**Table of elastic constant C12 and density for crystals that contain silver**

The table lists elastic constant C12 and density for 10 crystals that contain silver. All values are calculated with LDA in GPAW 26.7.0.

```
crystal	structure	C12 (GPa)	density (g/cm³)
AgAu2Sn	P-6m2	111.97	12.5
InAg3	Cu3Au type	113.15	10.7
NiCu2Ag	P4/mmm	156.46	10.2
AlAg3	Fm-3m	134.38	9.2
MgZnAg2	Heusler	99.32	8.2
CrAgTeSe	R3m	38.48	7.1
BaAgAs	P-6m2	49.93	6.8
SrAgAs	P6_3/mmc	57.58	6.4
NbAg3S4	P-43m	14.09	4.6
Li3Ag	Fm-3m	31.84	3.5
```

Mostly, a crystal with a higher elastic constant C12 also has a higher density. NiCu2Ag and AgAu2Sn go against this. NiCu2Ag has the higher elastic constant C12 (156.46 GPa against 111.97 GPa) but a lower density (10.2 g/cm³ against 12.5 g/cm³). The tendency also fails for SrAgAs and CrAgTeSe: with a higher elastic constant C12 than CrAgTeSe (57.58 GPa against 38.48 GPa), SrAgAs still has a lower density (6.4 g/cm³ against 7.1 g/cm³). The highest elastic constant C12 belongs to NiCu2Ag at 156.46 GPa, the lowest elastic constant C12 to NbAg3S4 at 14.09 GPa.